## A table of band gaps for crystals of the CdI2 type

Using GPAW with GLLB-SC, the band gaps were calculated for 8 crystals of the CdI2 type. The table below shows what came out. The crystal structures used here were relaxed beforehand with a different method, PBE+D3(BJ). The mean atomic mass is not a result of the calculations. It follows directly from the chemical formula.

| crystal | band gap (eV) | mean atomic mass (u) |
|---|---|---|
| HfS2 | 1.814 | 80.9 |
| MgCl2 | 9.444 | 31.7 |
| BaI2 | 6.058 | 130.4 |
| SnS2 | 2.297 | 60.9 |
| ZrS2 | 1.623 | 51.8 |
| HfO2 | 7.614 | 70.2 |
| SnO2 | 4.068 | 50.2 |
| MgBr2 | 7.535 | 61.4 |

It is natural to ask whether the band gap and the mean atomic mass are linked. For the crystals in this table, there is no clear sign that they are.